This table covers 6 crystals of space group P-31c and gives lattice parameter c, band gap and volume per atom for each. The values come from r2SCAN calculations run in the unnamed code.

| crystal | c (Å) | band gap (eV) | volume per atom (Å³) |
|---|---|---|---|
| Na3CrI6 | 13.86 | 1.6 | 36.672 |
| Na3CrBr6 | 12.76 | 2.4 | 28.715 |
| Na3CrCl6 | 12.04 | 2.8 | 24.096 |
| Hf6O | 10.19 | 0.0 | 19.419 |
| Ti6NO | 9.47 | 0.0 | 13.598 |
| Na3CrF6 | 9.99 | 3.8 | 13.389 |

Sort the rows by volume per atom, and the lattice parameter c mostly rises along with it. Ti6NO and Na3CrF6 go against this. Ti6NO has the larger volume per atom (13.598 Å³ against 13.389 Å³) but the smaller lattice parameter c (9.47 Å against 9.99 Å). At the top for lattice parameter c stands Na3CrI6, with 13.86 Å. At the bottom stands Ti6NO, with 9.47 Å.